## Table of crystals that contain magnesium with their elastic constant C12, elastic constant C44 and longitudinal speed of sound

Here are 10 crystals that contain magnesium with their elastic constant C12, elastic constant C44 and longitudinal speed of sound. The values come from PBEsol calculations run in Quantum ESPRESSO 7.5.

```
crystal   structure  C12 (GPa)  C44 (GPa)  longitudinal speed of sound (km/s)
MgCd2Te3      I-4m2      24.62      18.08                               3.343
KMgBi        P4/nmm       6.84      10.76                               2.971
MgRh      CsCl type      99.69      82.30                               5.439
Mg2FeH6       Fm-3m      39.02      63.09                               7.667
MgZn3O4       P-43m     126.54      66.12                               6.211
MgHgTe2      P6_3mc      33.86      10.01                               3.062
Mg3SeS2       I-4m2      31.85      25.31                               5.517
Mg2TeS         P3m1      35.69      10.70                               4.425
Ba2MgWS6      Fm-3m      50.87      25.52                               4.526
KMgAs        P4/nmm       8.17      13.36                               4.327
```

There is a general tendency for the elastic constant C12 to be higher where the longitudinal speed of sound is higher, with some exceptions. Mg2FeH6 doesn't fit that tendency. Its longitudinal speed of sound is higher than that of MgRh (7.667 km/s against 5.439 km/s), yet its elastic constant C12 is lower (39.02 GPa against 99.69 GPa). The elastic constant C12 ranges from 6.84 GPa for KMgBi up to 126.54 GPa for MgZn3O4. A similar longitudinal speed of sound doesn't mean a similar elastic constant C12 here. MgRh and Mg3SeS2 have 5.439 km/s and 5.517 km/s, but 99.69 GPa and 31.85 GPa.